Here we collect 9 point defects in crystals that contain aluminium. For each, the density of states near the Fermi level, maximum shift of a host atom and outward shift of the neighbours were calculated with PBEsol, using VASP.

```
crystal,crystal structure,defect,DOS within 0.4 eV of the Fermi level (states/eV per atom),max. shift of a host atom (Å),mean outward shift of neighbours (Å)
AlGaAsN,P3m1,"N vacancy (next to 4 Al), cell of 31 atoms",0.18,0.599,0.0
Al2Ga2PN3,P3m1,"P-on-N antisite (site 2 of 3), cell of 32 atoms",0.07,0.377,0.2
Ti2NbAl12Mo,Pmmm,"Al vacancy (site 3 of 6), cell of 31 atoms",0.40,0.168,-0.1
AlInPt,I-4m2,"Pt-on-In antisite, +3.6% biaxial strain in the (001) plane, cell of 24 atoms",0.40,0.139,-0.1
Al4CuAu,I422,"Al-on-Au antisite, cell of 24 atoms",0.30,0.102,0.0
Al5CuMo2,P4/mmm,"Cu-on-Mo antisite (next to 12 Al), cell of 32 atoms",0.23,0.096,0.0
Ti2AlCu,Cmmm,"Ti-on-Al antisite, cell of 32 atoms",1.01,0.035,0.0
Ti2AlN,P6_3/mmc,"Al-on-Ti antisite, cell of 32 atoms",0.43,0.031,0.0
Mg7Al,P-6m2,"Al vacancy, cell of 47 atoms",0.40,0.027,0.0
```

For the density of states near the Fermi level, the two extremes are the Ti-on-Al antisite in Ti2AlCu, at 1.01 states/eV per atom, and the P-on-N antisite in Al2Ga2PN3, at 0.07 states/eV per atom. Crystals with a larger maximum shift of a host atom mostly have a lower density of states near the Fermi level, although this is a tendency rather than a strict rule.

Compare the Al vacancy in Ti2NbAl12Mo with the Cu-on-Mo antisite in Al5CuMo2. Although the maximum shift of a host atom of the Al vacancy in Ti2NbAl12Mo (0.168 Å) is larger than that of the Cu-on-Mo antisite in Al5CuMo2 (0.096 Å), the density of states near the Fermi level of the Al vacancy in Ti2NbAl12Mo (0.40 states/eV per atom) is higher than that of the Cu-on-Mo antisite in Al5CuMo2 (0.23 states/eV per atom). Likewise, the Ti-on-Al antisite in Ti2AlCu and the Al vacancy in Mg7Al do not follow the tendency. With 0.035 Å, the maximum shift of a host atom of the Ti-on-Al antisite in Ti2AlCu is larger than the 0.027 Å of the Al vacancy in Mg7Al, but its density of states near the Fermi level of 1.01 states/eV per atom is higher than the 0.40 states/eV per atom found for the Al vacancy in Mg7Al. Averaged over the 3 crystals that contain titanium, the density of states near the Fermi level is 0.61 states/eV per atom, compared with 0.26 states/eV per atom for the remaining crystals.